Gathered in the table are 8 crystals that contain tellurium, together with their Young's modulus, Poisson's ratio and bulk modulus as calculated with GPAW using PBEsol. The column of mean atomic masses derives from the formulas and not from the calculations.

| crystal | structure | Young's modulus (GPa) | Poisson's ratio | bulk modulus (GPa) | mean atomic mass (u) |
|---|---|---|---|---|---|
| Ge4Te3Se | Pm-3m | 108.9 | 0.19 | 57.99 | 94 |
| Ge2TeSe | P4/mmm | 112.2 | 0.20 | 61.63 | 88 |
| ZnCdTe2 | I-42d | 49.8 | 0.32 | 46.38 | 108 |
| Cu4SiGeTe6 | Cm | 63.8 | 0.32 | 59.99 | 93 |
| InCdBiTe | R3m | 40.1 | 0.33 | 38.46 | 141 |
| CdTe | P6_422 | 47.6 | 0.33 | 47.78 | 120 |
| Cd2HgTe2S | Imm2 | 39.0 | 0.36 | 47.09 | 119 |
| Rb3KNa4Te4 | P-43m | 5.6 | 0.44 | 15.61 | 75 |

At one end of the range of Poisson's ratios stands Rb3KNa4Te4 with 0.44, at the other Ge4Te3Se with 0.19. On the whole, the Young's modulus and the Poisson's ratio move in opposite directions: where the Young's modulus is higher, the Poisson's ratio is usually lower. A counterexample is provided by Ge2TeSe, whose Young's modulus is higher than that of Ge4Te3Se (112.2 GPa against 108.9 GPa) while its Poisson's ratio is higher (0.20 against 0.19). For the 3 crystals that contain germanium, the mean Poisson's ratio comes to 0.24, and for the remaining crystals to 0.36.